Using RPBE as implemented in the unnamed plane-wave code, we computed the volume per atom, density, Fermi velocity and density of states near the Fermi level of 7 crystals that contain cobalt. The table below summarizes these values.

| crystal | structure | volume per atom (Å³) | density (g/cm³) | mean Fermi velocity (×10⁵ m/s) | DOS within 0.2 eV of the Fermi level (states/eV per atom) |
|---|---|---|---|---|---|
| CoTe | NiAs type | 18.01 | 8.6 | 3.3 | 0.922 |
| CoMo | CsCl type | 13.82 | 9.3 | 3.7 | 1.219 |
| VCo2Si | Heusler | 11.66 | 7.0 | 2.1 | 0.786 |
| TiAlCo2 | P4/mmm | 12.76 | 6.3 | 3.4 | 0.438 |
| CoCuSbP | P3m1 | 16.47 | 6.9 | 4.8 | 0.548 |
| CoMo | R-3m | 13.65 | 9.4 | 3.9 | 1.294 |
| CrCo2Si | Heusler | 11.43 | 7.2 | 2.0 | 0.555 |

Among these crystals, CoMo (R-3m) has the highest density at 9.4 g/cm³, while TiAlCo2 has the lowest at 6.3 g/cm³. The density of states near the Fermi level and the density largely move together, so a higher density of states near the Fermi level mostly comes with a higher density. The trend does not hold for VCo2Si and CrCo2Si. Although the density of states near the Fermi level of VCo2Si, 0.786 states/eV per atom, is higher than that of CrCo2Si, 0.555 states/eV per atom, its density is lower, at 7.0 g/cm³ against 7.2 g/cm³.

Calculations with RPBE generally yield slightly larger volumes than measurement, and correspondingly slightly lower densities.